# Calculated density and volume per atom of crystals that contain indium

The density and volume per atom of 11 crystals that contain indium were calculated with MACE-MPA-0+D3(BJ) by means of MACE 0.3.16. The values are reported in the table below. No calculation enters the mean atomic mass, which is fixed by the formula of each crystal.

<table>
<tr><th>crystal</th><th>structure</th><th>density (g/cm³)</th><th>mean atomic mass (u)</th><th>volume per atom (Å³)</th></tr>
<tr><td>Al7InN8</td><td>P3m1</td><td>3.925</td><td>26</td><td>10.99</td></tr>
<tr><td>Al3InN4</td><td>Pmmm</td><td>5.499</td><td>31</td><td>9.50</td></tr>
<tr><td>Sc4AlInN6</td><td>C2/m</td><td>5.128</td><td>34</td><td>10.95</td></tr>
<tr><td>Al2InP2N</td><td>P3m1</td><td>3.709</td><td>41</td><td>18.26</td></tr>
<tr><td>AlGa3InN5</td><td>P2/m</td><td>7.097</td><td>42</td><td>9.85</td></tr>
<tr><td>Al5InAs2P4</td><td>P1</td><td>3.325</td><td>44</td><td>21.79</td></tr>
<tr><td>Ga2InN3</td><td>Cm</td><td>6.452</td><td>49</td><td>12.71</td></tr>
<tr><td>In3AsP2</td><td>P3m1</td><td>4.970</td><td>80</td><td>26.80</td></tr>
<tr><td>In2SeS</td><td>P2/m</td><td>5.744</td><td>85</td><td>24.62</td></tr>
<tr><td>In4Se3S</td><td>P3m1</td><td>5.128</td><td>91</td><td>29.48</td></tr>
<tr><td>In2TeSe</td><td>P-3m1</td><td>5.541</td><td>109</td><td>32.68</td></tr>
</table>

The values of the volume per atom extend from 9.50 Å³, obtained for Al3InN4, up to 32.68 Å³, obtained for In2TeSe. A tendency is seen for the mean atomic mass to increase with the volume per atom: crystals with a larger volume per atom mostly show a higher mean atomic mass.

An exception is provided by Al7InN8 and AlGa3InN5. The volume per atom is larger for Al7InN8, at 10.99 Å³ compared with 9.85 Å³, yet the mean atomic mass of Al7InN8 is lower, at 26 u compared with 42 u. Of the crystals listed, 6 contain nitrogen. Their mean volume per atom is 12.04 Å³, against 27.07 Å³ for the others.